Below are the maximum atomic spin moment and gap between filled and empty levels of 6 point defects in crystals that contain gallium, each calculated with revTPSS using VASP 6.6.1. Before these calculations, all structures were relaxed with PBE.

| crystal | crystal structure | defect | max. spin moment of an atom (μB) | gap between filled and empty levels (eV) |
|---|---|---|---|---|
| Al2GaInN4 | P222_1 | Al vacancy (site 2 of 2), cell of 31 atoms | 0.5 | 0.045 |
| AlGaIn2N4 | P3m1 | Ga vacancy, cell of 31 atoms | 0.5 | 0.109 |
| GaIn3O6 | R3 | Cd-doped, cell of 40 atoms | 0.1 | 0.000 |
| AlGaO3 | R-3 | Pb-doped, cell of 40 atoms | 0.2 | 0.000 |
| ScGaIn2O6 | R3 | Sr-doped, cell of 40 atoms | 0.1 | 0.000 |
| Al2GaN3 | P6_3mc | Al vacancy (site 2 of 2), cell of 47 atoms | 0.5 | 0.133 |

The crystals that contain oxygen, 3 in number, average 0.000 eV in gap between filled and empty levels, while the rest average 0.096 eV. Where the maximum atomic spin moment is larger, the gap between filled and empty levels is usually larger too.